# Table of density of states near the Fermi level and work function for films with (110) faces

For 10 films with (110) faces I calculated the density of states near the Fermi level and work function with r2SCAN in VASP. The results are in the table that follows. I did not relax the structures in this step. They had been relaxed with PBE beforehand.

| crystal | crystal structure | film | DOS within 0.2 eV of the Fermi level (states/eV per atom) | work function (eV) |
|---|---|---|---|---|
| Pt(110) | fcc | 4.2 Å | 2.5 | 5.343 |
| LaZn(110) | CsCl type | 5.3 Å | 1.3 | 2.882 |
| AuPd(110) | P4/nmm | 4.0 Å | 1.1 | 5.388 |
| V2CN(110) | P4/mmm | 4.1 Å | 1.0 | 3.675 |
| Mo(110) | – | 9 Å, Mo at the surface | 0.9 | 4.647 |
| ScRu(110) | CsCl type | 9.1 Å | 0.9 | 3.966 |
| CoGe(110) | C2/m | 7.1 Å | 0.7 | 4.803 |
| LaPtGe(110) | I4_1md | 4.6 Å | 0.5 | 3.041 |
| CuSe2(110) | Pnnm | 7.9 Å | 0.5 | 5.316 |
| MnFe2N3(110) | – | 9 Å, Mn at the surface | 0.5 | 5.270 |

With values of 5.343 eV and 5.316 eV, Pt(110) and CuSe2(110) are almost equal in work function, yet their density of states near the Fermi level differs clearly: 2.5 states/eV per atom against 0.5 states/eV per atom. Within this table, the density of states near the Fermi level does not follow the work function in either direction.